I ran LDA calculations in Elk 10.4.9 for 8 crystals that contain nitrogen, and the table collects their band gaps. Before these calculations, the structures had been relaxed with PBEsol. Mean atomic masses are not from the calculations but from the formulas.

```
crystal           band gap (eV)  mean atomic mass (u)
GaAlN2 (R-3m)               2.2                  31.2
ScInN2 (C2/m)               1.4                  46.9
Sc2GaN3 (P-3m1)             0.7                  33.6
Sc2AlN3 (P-3m1)             0.3                  26.5
YSc4N5 (R-3m)               0.0                  33.9
Ti2VCN2 (I4/mmm)            0.0                  31.1
TiWN2 (P-6m2)               0.0                  64.9
Sc2BN3 (P-3m1)              0.0                  23.8
```

I find a steady rise in band gap along Sc2BN3 0.0 eV, Sc2AlN3 0.3 eV, Sc2GaN3 0.7 eV, as one element moves down its group. Knowing the mean atomic mass of a crystal here tells you little about its band gap.